We calculated the density of states near the Fermi level and surface energy of 8 films that contain nickel with PW91, using SIESTA 5.4.2, and collect the values below.

| crystal | crystal structure | film | DOS within 0.2 eV of the Fermi level (states/eV per atom) | surface energy (J/m²) |
|---|---|---|---|---|
| Al3Ni2(0001) | P-3m1 | 19.6 Å | 0.26 | 1.75 |
| Li2NiAuO4(100) | I-4m2 | 10.8 Å | 0.43 | 0.34 |
| NiIrGe2(010) | P2_1/m | 3.6 Å | 0.66 | 1.23 |
| ZrNi(110) | Cmcm | 9.4 Å | 0.82 | 2.15 |
| NiW(110) | P4/mmm | 11.3 Å | 0.93 | 2.91 |
| Ni3Mo(100) | Pmmn | 6.4 Å | 1.05 | 2.44 |
| Co2NiIr(110) | Pmmm | 4.2 Å | 1.45 | 2.35 |
| Ni2CuIr(110) | Pmmm | 4.2 Å | 1.95 | 2.28 |

The table shows a tendency for the surface energy to rise along with the density of states near the Fermi level. An exception appears between Ni2CuIr(110) (density of states near the Fermi level 1.95 states/eV per atom, surface energy 2.28 J/m²) and NiW(110) (density of states near the Fermi level 0.93 states/eV per atom, surface energy 2.91 J/m²). The density of states near the Fermi level is higher for Ni2CuIr(110), but its surface energy is lower.

Crystals that contain iridium (3 in the table) reach a mean density of states near the Fermi level of 1.35 states/eV per atom, compared with 0.70 states/eV per atom for the rest. Of all entries, Ni2CuIr(110) has the highest density of states near the Fermi level, 1.95 states/eV per atom, and Al3Ni2(0001) the lowest, 0.26 states/eV per atom.